Computed distance to the site's neighbours, maximum gap near the Fermi level and change in volume per atom of bismuth-doped crystals

The table below lists the distance to the site's neighbours, maximum gap near the Fermi level and change in volume per atom of 13 bismuth-doped crystals. All values were calculated with PBE in the unnamed plane-wave code.

```
crystal       crystal structure                                                               defect  mean distance to neighbours (Å)  max. gap near the Fermi level (eV)  change in volume (%)
La4MgS6O                 P6_3mc                                           Bi-doped, cell of 48 atoms                             2.89                               1.805                  1.37
CsCaCl3                    Cmmm  Bi-doped, −1.5% biaxial strain in the (110) plane, cell of 30 atoms                             2.88                               2.790                  3.12
MgCd4Te4S                    Cm                                           Bi-doped, cell of 50 atoms                             2.87                               0.529                  0.30
SrHfO3                   I4/mcm                                           Bi-doped, cell of 40 atoms                             2.83                               2.908                  0.14
Mg4ZnHgSe2S4                 Cm                                           Bi-doped, cell of 24 atoms                             2.78                               0.393                  4.25
MnZn2Te3                   Imm2                                           Bi-doped, cell of 36 atoms                             2.75                               0.718                  0.18
ZrTi2Pb3O9                 P4mm                                           Bi-doped, cell of 30 atoms                             2.33                               2.067                 -5.75
MgCdSn2O6                    R3                                           Bi-doped, cell of 40 atoms                             2.25                               0.739                  1.90
SrTiO3                      R3m                                           Bi-doped, cell of 35 atoms                             2.18                               1.348                  5.32
SiC                      P6_3mc                                           Bi-doped, cell of 48 atoms                             2.16                               1.834                  2.74
Si3GeO8                    P2/m                                           Bi-doped, cell of 48 atoms                             2.13                               1.768                  5.21
ZrHfGe2O8                   I-4                                           Bi-doped, cell of 24 atoms                             2.12                               2.167                  5.70
Mg2As2O7                   C2/m                                           Bi-doped, cell of 33 atoms                             2.01                               1.942                  4.23
```

The values given here reveal no systematic dependence of the maximum gap near the Fermi level on the distance to the site's neighbours. With distances to the site's neighbours of 2.88 Å and 2.87 Å, Bi-doped CsCaCl3 and Bi-doped MgCd4Te4S are nearly alike in this respect. Their maximum gaps near the Fermi level, however, are 2.790 eV and 0.529 eV respectively.